# Defect formation energy, maximum shift of a host atom and outward shift of the neighbours of point defects in crystals that contain cadmium

Calculations with MACE-MPA-0+D3(BJ) in MACE 0.3.16 give the defect formation energy, maximum shift of a host atom and outward shift of the neighbours of the 14 point defects in crystals that contain cadmium listed in the table below.

| crystal | crystal structure | defect | defect formation energy (eV) | max. shift of a host atom (Å) | mean outward shift of neighbours (Å) |
|---|---|---|---|---|---|
| Cd3Se2S | Cm | Cd vacancy (site 4 of 6), cell of 35 atoms | 2.187 | 0.3 | -0.3 |
| ZnIn4CdO8 | F-43m | O vacancy (next to 1 Cd and 3 In), cell of 27 atoms | 4.356 | 0.6 | -0.2 |
| CdSnO3 | R32 | Sn vacancy, cell of 29 atoms | 10.036 | 0.2 | 0.2 |
| MgCdSn2O6 | R3 | Mg vacancy, cell of 39 atoms | 8.271 | 0.2 | 0.1 |
| MgCdF4 | P4/mmm | Mg vacancy, cell of 23 atoms | 10.986 | 0.2 | 0.2 |
| CaCdO2 | P4/mmm | Cd-on-Ca antisite, cell of 32 atoms | 4.117 | 0.0 | 0.0 |
| MgTi2CdO6 | R3 | Ti vacancy (site 2 of 2), cell of 39 atoms | 14.609 | 0.3 | 0.2 |
| ZnCd3S4 | P3m1 | Cd vacancy (site 2 of 3), cell of 31 atoms | 3.091 | 0.2 | -0.2 |
| CdH2O2 | P-3m1 | Cd vacancy, cell of 29 atoms | 4.970 | 0.6 | 0.2 |
| ZnCd5Se5S | Pm | Zn-on-Cd antisite (site 5 of 5), cell of 24 atoms | -0.186 | 0.2 | -0.2 |
| Zn3CdCl8 | R-3m | Cd-on-Zn antisite, cell of 24 atoms | 0.019 | 0.1 | 0.1 |
| Mg3Cd3SeS5 | P3m1 | Mg vacancy (next to 1 S and 3 Se), cell of 35 atoms | 4.722 | 0.2 | -0.1 |
| MgZnCd2S4 | P3m1 | S vacancy (next to 3 Cd and 1 Zn), cell of 31 atoms | 2.830 | 0.5 | -0.2 |
| MgZn2CdO4 | P3m1 | O vacancy (site 3 of 8), cell of 47 atoms | 4.421 | 0.4 | -0.2 |

The defect formation energy tends to follow the outward shift of the neighbours. Crystals whose outward shift of the neighbours is larger mostly show a higher defect formation energy, though not in every case. Exceptions exist, and the Cd-on-Zn antisite in Zn3CdCl8 and the O vacancy in MgZn2CdO4 provide one. Although the Cd-on-Zn antisite in Zn3CdCl8 has the larger outward shift of the neighbours of the two, 0.1 Å against -0.2 Å, its defect formation energy of 0.019 eV is lower than that of the O vacancy in MgZn2CdO4, 4.421 eV. The defect formation energy spans a range from -0.186 eV for the Zn-on-Cd antisite in ZnCd5Se5S up to 14.609 eV for the Ti vacancy in MgTi2CdO6. Each defect is taken as neutral, and its energy is given for exchange of atoms with the pure elements.